Volume per atom, elastic constant C44, elastic constant C11 and elastic constant C12 across crystals of space group P-6m2

The table lists the volume per atom, elastic constant C44, elastic constant C11 and elastic constant C12 of 16 crystals of space group P-6m2, all calculated with PET-OMAD-S in UPET 0.3.1.

```
crystal     volume per atom (Å³)  C44 (GPa)  C11 (GPa)  C12 (GPa)
Sn2SbCl                     29.4       16.5      49.66       32.0
Sc2Pb2P2C                   21.6        9.2      81.34       57.4
In2SbP3                     21.1       27.6      95.34       61.4
Ba2Ag2CS                    23.1       22.6      87.92       61.5
La2CdPtGe2                  23.5       36.5     160.48       71.3
Ti4AlInC2                   14.1       87.3     269.01       72.9
Al4AsPS3                    19.1        2.6     157.02       79.7
Sc2Cd2P2C                   18.7       40.6     138.23       80.7
TaNb5As6                    17.1      153.4     207.76       89.8
Al5Hg                       17.5        5.5      79.22       89.8
ScTi6Mo                     17.0       23.9     157.86      107.5
Mo2AsP                      14.9      147.3     278.07      118.8
ZrTaCu2                     15.8       47.0     144.39      142.7
Sc2TaNbN4                   10.6      148.2     451.49      146.8
AlGaPN                      15.3       54.2     113.29      165.0
NiPtRu2                     13.1       93.6     448.58      229.5
```

On the whole, the elastic constant C12 falls as the volume per atom rises: where the volume per atom is larger, the elastic constant C12 is mostly lower. ScTi6Mo and Ti4AlInC2 run against this trend: ScTi6Mo has the larger volume per atom (17.0 Å³ against 14.1 Å³), yet its elastic constant C12 is higher, 107.5 GPa against 72.9 GPa.

Calculations of this kind do not show whether all of these crystals can be made, and some of them exist only on paper.